Listed here are 8 crystals that contain molybdenum together with their net spin moment per atom and density of states near the Fermi level, as calculated in CP2K at the LDA level. The geometries come from an earlier relaxation with PBE.

```
crystal,structure,net moment per atom (μB),DOS within 0.2 eV of the Fermi level (states/eV per atom)
LaMnTlMoO6,F-43m,0.37,0.3
MoSnO4,Cmmm,0.30,0.4
Fe3Mo3Sn2,P-6m2,0.93,0.5
CrMoC2,R-3m,0.43,0.5
FeCoMo4B4,P4/m,0.20,0.6
CrMoB4,Immm,0.00,0.7
Cs2ZnMoF6,Fm-3m,0.20,0.8
MoO2,P4_2/mnm,0.00,1.2
```

Where the density of states near the Fermi level is higher, the net spin moment per atom is usually smaller, although the relation is not strict. Fe3Mo3Sn2 and LaMnTlMoO6 run against this trend. The density of states near the Fermi level of Fe3Mo3Sn2 is higher (0.5 states/eV per atom versus 0.3 states/eV per atom), while its net spin moment per atom is larger (0.93 μB versus 0.37 μB). Of the crystals listed, MoO2 has the highest density of states near the Fermi level (1.2 states/eV per atom) and LaMnTlMoO6 the lowest (0.3 states/eV per atom).